Refractive index and density of crystals of space group Pm that contain sulfur

The table covers 8 crystals of space group Pm that contain sulfur. Each row gives the refractive index and density as calculated with PBEsol in the unnamed plane-wave code.

| crystal | long-wavelength refractive index | density (g/cm³) |
|---|---|---|
| Y2Au2SO3 | 2.537 | 7.749 |
| Y2Au2S3O | 2.758 | 6.810 |
| In4SeS3 | 3.368 | 5.541 |
| Zn4SeS3 | 2.516 | 4.538 |
| MgZnCd2S4 | 2.360 | 4.041 |
| Li4Cd2GeSnS8 | 2.263 | 3.362 |
| Mg4TeS3 | 2.160 | 2.685 |
| Mg8TeSeS6 | 2.119 | 2.555 |

Y2Au2SO3 has the highest density in the table at 7.749 g/cm³, and Mg8TeSeS6 the lowest density at 2.555 g/cm³. There is a tendency for the density to be higher where the refractive index is higher. The trend breaks for In4SeS3 and Y2Au2SO3. Although In4SeS3 has the higher refractive index of the two (3.368 and 2.537), its density is lower, at 5.541 g/cm³ against 7.749 g/cm³. The 3 crystals that contain magnesium have a mean density of 3.094 g/cm³, against 5.600 g/cm³ for the rest. A close match in refractive index does not mean a close density. Y2Au2SO3 and Zn4SeS3 have 2.537 and 2.516, but 7.749 g/cm³ and 4.538 g/cm³.